# Exercise: mean nearest-neighbour distance and transverse speed of sound for a set of crystals of two elements

For this exercise, the mean nearest-neighbour distance and transverse speed of sound of 9 crystals of two elements were calculated with LDA, using CP2K 2026.2, and collected in the table below.

```
crystal   structure  mean nearest-neighbour distance (Å)  transverse speed of sound (km/s)
LaP       rock salt                                 2.98                              3.04
Al2Co     CdI2 type                                 2.40                              3.62
SiC7          P-43m                                 1.61                             10.23
SnC        wurtzite                                 2.14                              3.88
LaS       rock salt                                 2.89                              2.65
LaAs      rock salt                                 3.04                              2.71
Ag3Hg    Cu3Au type                                 2.90                              1.55
AlN       rock salt                                 2.00                              7.56
Si5Ge3        P-43m                                 2.35                              4.16
```

In this set, the mean nearest-neighbour distance ranged from 1.61 Å for SiC7 to 3.04 Å for LaAs. As a rule, though not without exceptions, the crystals with the higher transverse speed of sound were those with the smaller mean nearest-neighbour distance. One exception was LaP. Its transverse speed of sound of 3.04 km/s was higher than the 2.65 km/s of LaS, but its mean nearest-neighbour distance of 2.98 Å was larger than the 2.89 Å of LaS. The comparison of LaAs and Ag3Hg gave a further exception. For LaAs the transverse speed of sound came out higher, at 2.71 km/s against 1.55 km/s, and the mean nearest-neighbour distance came out larger, at 3.04 Å against 2.90 Å.